For each of 15 crystals that contain boron, we calculated the formation energy, effective electron mass and minimum direct gap with PBEsol, using VASP.

| crystal | structure | formation energy (eV/atom) | electron mass (mₑ) | minimum direct gap (eV) |
|---|---|---|---|---|
| Sc2BN3 | P6_3mc | −1.08 | 0.40 | 2.698 |
| YAlB2N4 | P3m1 | −0.73 | 1.59 | 1.377 |
| ScAl3B4N8 | Pm | −1.09 | 1.22 | 2.274 |
| Al2In3BN6 | Cm | −0.41 | 0.17 | 0.902 |
| ScAlB2N4 | R3m | −0.95 | 3.48 | 2.688 |
| GaBSO2 | Ima2 | −1.57 | 0.36 | 2.217 |
| Al5B2P7 | Imm2 | −0.38 | 0.34 | 0.783 |
| GaB4N5 | R3m | −0.95 | 0.48 | 2.837 |
| Li4BN2Cl | P4/mmm | −0.90 | 0.93 | 2.599 |
| AlGa2BN4 | Cm | −0.80 | 0.31 | 2.822 |
| Al3B2As5 | R3m | −0.07 | 0.23 | 0.435 |
| LaCo3B4O12 | R32 | −2.05 | 1.72 | 0.701 |
| YGaBN3 | P3m1 | −0.50 | 0.24 | 1.749 |
| Al2InBN4 | P-42m | −0.79 | 0.27 | 1.983 |
| ScGa2BN4 | Pm | −0.79 | 0.28 | 2.520 |

Sorting the table by effective electron mass shows the formation energy mostly decreasing as the effective electron mass increases. Compare YAlB2N4 and GaBSO2. The effective electron mass of YAlB2N4 (1.59 mₑ) is larger than that of GaBSO2 (0.36 mₑ), but the formation energy of YAlB2N4 (−0.73 eV/atom) is higher than that of GaBSO2 (−1.57 eV/atom). The same kind of exception appears for Al5B2P7 and Al2InBN4. With 0.34 mₑ, Al5B2P7 has a larger effective electron mass than Al2InBN4, which has 0.27 mₑ. Even so, the formation energy of Al5B2P7 (−0.38 eV/atom) is higher than that of Al2InBN4 (−0.79 eV/atom). The highest formation energy in the table, −0.07 eV/atom, is found for Al3B2As5. At the other end, LaCo3B4O12 has the lowest formation energy, −2.05 eV/atom.